# Young's modulus and mean nearest-neighbour distance of crystals of three elements

The table lists 9 crystals of three elements with their Young's modulus and mean nearest-neighbour distance. All values were calculated with PET-MAD-S 1.6 in UPET 0.3.1.

| crystal | Young's modulus (GPa) | mean nearest-neighbour distance (Å) |
|---|---|---|
| Hf4C3N (Pm-3m) | 419.71 | 2.306 |
| TaSiC2 (R-3m) | 341.36 | 2.099 |
| RuWO4 (P-42_1m) | 259.46 | 1.935 |
| Al3CuPt (P3m1) | 200.06 | 2.478 |
| TiMoSi2 (Pmmm) | 143.80 | 2.572 |
| MgSc3Ag4 (Im-3m) | 78.24 | 2.948 |
| Ca2AgPb (Amm2) | 50.59 | 3.168 |
| RbK3F4 (Cmmm) | 48.11 | 2.675 |
| Rb3KBi8 (P-4m2) | 28.58 | 3.498 |

Rb3KBi8 has the largest mean nearest-neighbour distance in the table, at 3.498 Å. RuWO4 has the smallest mean nearest-neighbour distance, at 1.935 Å. Here mean nearest-neighbour distance and Young's modulus mostly move in opposite directions. A larger mean nearest-neighbour distance usually comes with a lower Young's modulus. Compare Hf4C3N and RuWO4. Hf4C3N has the larger mean nearest-neighbour distance, 2.306 Å against 1.935 Å. But its Young's modulus, 419.71 GPa, is higher than the 259.46 GPa of RuWO4.